Crystals that contain germanium: Debye temperature, density and elastic constant C44

For 10 crystals that contain germanium, I calculated the Debye temperature, density and elastic constant C44 with PBEsol in GPAW 26.7.0. The results are in the table below. The mean atomic mass is simply derived from the formula and is not a calculated result.

```json
[
  {"crystal": "Ru4Si3Ge (R3)", "mean atomic mass (u)": 70, "elastic Debye temperature (K)": 483.85, "density (g/cm³)": 8.8, "C44 (GPa)": 95.8},
  {"crystal": "GeSn2Te2S (P3m1)", "mean atomic mass (u)": 100, "elastic Debye temperature (K)": 233.60, "density (g/cm³)": 6.2, "C44 (GPa)": 38.5},
  {"crystal": "SrGeO3 (cubic perovskite)", "mean atomic mass (u)": 42, "elastic Debye temperature (K)": 682.22, "density (g/cm³)": 6.2, "C44 (GPa)": 147.9},
  {"crystal": "SiGe7 (P-43m)", "mean atomic mass (u)": 67, "elastic Debye temperature (K)": 372.66, "density (g/cm³)": 4.9, "C44 (GPa)": 60.1},
  {"crystal": "Mg4SiGe (P4/mmm)", "mean atomic mass (u)": 33, "elastic Debye temperature (K)": 486.07, "density (g/cm³)": 2.6, "C44 (GPa)": 43.2},
  {"crystal": "GeC (rock salt)", "mean atomic mass (u)": 42, "elastic Debye temperature (K)": 634.83, "density (g/cm³)": 6.8, "C44 (GPa)": 136.4},
  {"crystal": "GeSn (wurtzite)", "mean atomic mass (u)": 96, "elastic Debye temperature (K)": 259.96, "density (g/cm³)": 5.6, "C44 (GPa)": 26.1},
  {"crystal": "Ge3SeS2 (P-3m1)", "mean atomic mass (u)": 60, "elastic Debye temperature (K)": 389.81, "density (g/cm³)": 5.1, "C44 (GPa)": 73.6},
  {"crystal": "ZnBeGeSnP4 (I-4)", "mean atomic mass (u)": 49, "elastic Debye temperature (K)": 426.30, "density (g/cm³)": 4.1, "C44 (GPa)": 63.3},
  {"crystal": "Ga2GeS (I-42d)", "mean atomic mass (u)": 61, "elastic Debye temperature (K)": 320.35, "density (g/cm³)": 4.6, "C44 (GPa)": 43.4}
]
```

The Debye temperature is highest for SrGeO3 and lowest for GeSn2Te2S, at 682.22 K and 233.60 K. Crystals with a higher mean atomic mass tend, on the whole, to have a lower Debye temperature. For Ru4Si3Ge and Ge3SeS2 the tendency is reversed. The mean atomic mass is 70 u for Ru4Si3Ge and 60 u for Ge3SeS2, while the Debye temperature is 483.85 K and 389.81 K, so that the Debye temperature of Ru4Si3Ge is higher despite its higher mean atomic mass.